Table of mean nearest-neighbour distance and minimum direct gap for single layers

The table below lists mean nearest-neighbour distance and minimum direct gap for 17 single layers. All values were calculated with SCAN in GPAW 26.7.0.

| crystal | mean nearest-neighbour distance (Å) | minimum direct gap (eV) |
|---|---|---|
| AlS | 2.31 | 3.068 |
| PtS2 | 2.38 | 2.328 |
| GaSe | 2.45 | 2.537 |
| GeSeS | 2.47 | 0.958 |
| GaInSeS | 2.50 | 1.779 |
| GaTe | 2.55 | 2.195 |
| CuI | 2.57 | 2.514 |
| WAsBr | 2.57 | 1.096 |
| InCuSe2 | 2.60 | 1.392 |
| CdSnSe2 | 2.62 | 2.004 |
| InSe | 2.64 | 2.007 |
| InCuTe2 | 2.78 | 0.946 |
| InBiSe3 | 2.79 | 1.729 |
| InSnBiSe4 | 2.85 | 1.166 |
| SnBiSbSe4 | 2.89 | 0.954 |
| GeSb2Te4 | 2.96 | 0.535 |
| InBiTe3 | 3.00 | 1.132 |

InBiTe3 comes out with the largest mean nearest-neighbour distance, 3.00 Å. At the other end is AlS, with 2.31 Å. Minimum direct gap and mean nearest-neighbour distance mostly move in opposite directions. Where the minimum direct gap is larger, the mean nearest-neighbour distance is usually smaller. Compare InSe with GeSeS. InSe has the larger minimum direct gap of the two, 2.007 eV against 0.958 eV. Its mean nearest-neighbour distance is still larger, 2.64 Å against 2.47 Å.